## A survey of crystals of space group Fmm2: computed mean nearest-neighbour distance, minimum optical phonon frequency, lattice parameter b and maximum zone-centre phonon frequency without LO shift

The table below collects the mean nearest-neighbour distance, minimum optical phonon frequency, lattice parameter b and maximum zone-centre phonon frequency without LO shift of 6 crystals of space group Fmm2, all of which were calculated at the HSE06 level with the unnamed code.

\begin{tabular}{lrrrr}
\hline
crystal & mean nearest-neighbour distance (Å) & min. optical phonon at Γ (cm⁻¹) & b (Å) & max. phonon at Γ, no LO shift (cm⁻¹) \\
\hline
MgCu2SiSe2S2 & 2.2673 & 68.77 & 7.876 & 482.5 \\
CdCu2SiSe2S2 & 2.2826 & 54.63 & 7.967 & 479.6 \\
V3WSi2 & 2.4669 & 130.34 & 8.095 & 509.4 \\
Zr3WSi2 & 2.6797 & 115.25 & 8.841 & 393.8 \\
Co2Sn3Pb & 2.7021 & 89.23 & 9.016 & 215.2 \\
AlCu2Sn3 & 2.7588 & 67.94 & 9.355 & 170.8 \\
\hline
\end{tabular}

Ranking the crystals by mean nearest-neighbour distance gives exactly the same order as ranking them by lattice parameter b, with no exception. The largest mean nearest-neighbour distance in the set belongs to AlCu2Sn3 (2.7588 Å), and the smallest to MgCu2SiSe2S2 (2.2673 Å).